**Results for crystals that contain indium: mean nearest-neighbour distance, band gap, density and formation energy**

Calculations with r2SCAN+SOC, performed in the unnamed code, provide the mean nearest-neighbour distance, band gap, density and formation energy of the 8 crystals that contain indium tabulated below.

| crystal | mean nearest-neighbour distance (Å) | band gap (eV) | density (g/cm³) | formation energy (eV/atom) |
|---|---|---|---|---|
| InRu2Pb3 (Fmmm) | 2.8244 | 0.00 | 11.166 | 0.3194 |
| InAu6Bi5 (R32) | 2.8548 | 0.00 | 12.844 | −0.0260 |
| InAuTe2 (R-3m) | 2.9557 | 0.00 | 8.844 | −0.1824 |
| Ga3InN4 (P3m1) | 1.9624 | 1.07 | 6.372 | −0.4506 |
| Zn3In3As2PTe3 (Cm) | 2.5033 | 0.53 | 5.442 | −0.4638 |
| In2AgAuS4 (I-4) | 2.4970 | 0.16 | 5.663 | −0.4964 |
| InAgSe2 (I-42d) | 2.6206 | 0.36 | 5.631 | −0.5350 |
| Hf3InN4 (Pm-3m) | 2.2891 | 0.00 | 12.223 | −1.2555 |

Separating out the 3 crystals that contain gold gives a mean band gap of 0.05 eV for this subset and 0.39 eV for the others. Crystals with a higher density tend to have a smaller band gap, although the relation is not strict. The trend does not hold for all pairs. The density of Ga3InN4 is higher than that of InAgSe2 (6.372 g/cm³ against 5.631 g/cm³), but its band gap is larger (1.07 eV against 0.36 eV).